We compute the maximum zone-centre phonon frequency without LO shift, density and mean nearest-neighbour distance of 8 crystals that contain titanium with SevenNet-l3i5, using SevenNet 0.13.0, and collect the results in the table below.

```
crystal    structure  max. phonon at Γ, no LO shift (cm⁻¹)  density (g/cm³)  mean nearest-neighbour distance (Å)
TiCu       CsCl type                                 167.4             6.34                               2.6669
TiFe       CsCl type                                 179.8             6.67                               2.5597
LiTi2SbS6         R3                                 320.4             3.45                               2.4512
Ti7NbN8         C2/m                                 585.1             5.73                               2.1142
HfTiCN        P4/mmm                                 592.0             9.32                               2.2072
LaScTi2O6         Cm                                 610.8             4.98                               2.0219
SrTi2PbO6       Amm2                                 687.6             6.37                               2.0236
Ca2ZrTiO6     P4/mcc                                 871.5             4.16                               2.0927
```

A larger mean nearest-neighbour distance mostly goes with a lower maximum zone-centre phonon frequency without LO shift in this set. The trend does not hold for Ca2ZrTiO6 and LaScTi2O6. Although the mean nearest-neighbour distance of Ca2ZrTiO6 is larger (2.0927 Å against 2.0219 Å), its maximum zone-centre phonon frequency without LO shift is higher (871.5 cm⁻¹ against 610.8 cm⁻¹). Averaged over the 3 crystals that contain oxygen, the maximum zone-centre phonon frequency without LO shift is 723.3 cm⁻¹. The other crystals give a mean of 368.9 cm⁻¹. The highest maximum zone-centre phonon frequency without LO shift belongs to Ca2ZrTiO6 (871.5 cm⁻¹) and the lowest maximum zone-centre phonon frequency without LO shift to TiCu (167.4 cm⁻¹).